The table lists the work function and density of states near the Fermi level of 8 films with (0001) faces, all calculated with PBE in PySCF. A prior relaxation with PBEsol supplies the crystal structures for these calculations.

| crystal | crystal structure | film | work function (eV) | DOS within 0.2 eV of the Fermi level (states/eV per atom) |
|---|---|---|---|---|
| Au(0001) | hcp | 7.2 Å | 5.2 | 0.31 |
| Ru(0001) | hcp | 6.4 Å | 5.0 | 0.85 |
| CuAu2(0001) | P-3m1 | 13.3 Å | 4.9 | 0.28 |
| SnSb2(0001) | – | 11 Å, Sn at the surface | 4.5 | 0.56 |
| TaGeAs(0001) | – | 9 Å, As at the surface | 4.5 | 0.41 |
| TaSi2(0001) | P6_222 | 6.6 Å | 4.4 | 0.84 |
| Fe3Sn(0001) | P6_3/mmc | 4.3 Å | 4.3 | 1.19 |
| Hf2Ti9In(0001) | – | 7 Å, Hf at the surface | 4.2 | 1.61 |

The density of states near the Fermi level ranges from 0.28 states/eV per atom for CuAu2(0001) to 1.61 states/eV per atom for Hf2Ti9In(0001). The density of states near the Fermi level and the work function mostly move in opposite directions in this table. One exception involves Ru(0001) and TaGeAs(0001). Although Ru(0001) has the higher density of states near the Fermi level, with 0.85 states/eV per atom against 0.41 states/eV per atom, its work function of 5.0 eV is larger than that of TaGeAs(0001), 4.5 eV.